# Table of minimum direct gap, mean nearest-neighbour distance and density for crystals that contain hafnium

We calculated the minimum direct gap, mean nearest-neighbour distance and density of 10 crystals that contain hafnium with r2SCAN+rVV10, using VASP. The table collects the results. The mean atomic mass is read off the formula. It is not an output of the calculations.

```
crystal             minimum direct gap (eV)  mean atomic mass (u)  mean nearest-neighbour distance (Å)  density (g/cm³)
HfTiO4 (F-43m)                          4.6                    48                                1.830              3.0
ZrHfSe2S2 (Pm)                          1.1                    82                                2.585              5.7
HfS2 (P6_3mc)                           2.2                    81                                2.537              6.0
HfS2 (P6_3/mmc)                         1.2                    81                                2.557              6.1
Hf4SeS7 (P3m1)                          1.4                    85                                2.545              6.2
Sr2HfTiO6 (P4/mmm)                      3.0                    50                                2.141              6.4
Hf2Ti3O10 (R-3m)                        2.0                    44                                2.067              7.5
HfTeSe (P6_3mc)                         0.9                   128                                2.754              7.6
HfPt2SnSe8 (P2/m)                       1.0                   110                                2.560              7.7
HfPbO3 (R3m)                            3.4                    87                                2.109             10.2
```

Crystals with a larger minimum direct gap mostly have a smaller mean nearest-neighbour distance. Hf2Ti3O10 and Sr2HfTiO6 are one counterexample. The minimum direct gap of Sr2HfTiO6 (3.0 eV) is larger than that of Hf2Ti3O10 (2.0 eV), but the mean nearest-neighbour distance of Sr2HfTiO6 (2.141 Å) is larger than that of Hf2Ti3O10 (2.067 Å). The minimum direct gap ranges from 0.9 eV for HfTeSe up to 4.6 eV for HfTiO4.